### Crystals of space group P-3m1 that contain oxygen and their minimum direct gaps

Below you'll find the minimum direct gaps of 6 crystals of space group P-3m1 that contain oxygen. Everything was calculated in PySCF at the RPBE level. Before any of this, the crystal structures were relaxed using PBEsol. Just to be clear, the mean atomic mass comes from the formula, not from the calculations.

| crystal | minimum direct gap (eV) | mean atomic mass (u) |
|---|---|---|
| Ga2O3 | 2.541 | 37 |
| Y2SeO2 | 2.704 | 58 |
| La2O3 | 4.072 | 65 |
| La2SeO2 | 2.974 | 78 |
| Lu2O3 | 4.101 | 80 |
| Lu2SeO2 | 2.331 | 92 |

As far as this table goes, mean atomic mass and minimum direct gap look unrelated. Of all the crystals listed, Lu2O3 comes out with the largest minimum direct gap, 4.101 eV, while Lu2SeO2 has the smallest, 2.331 eV.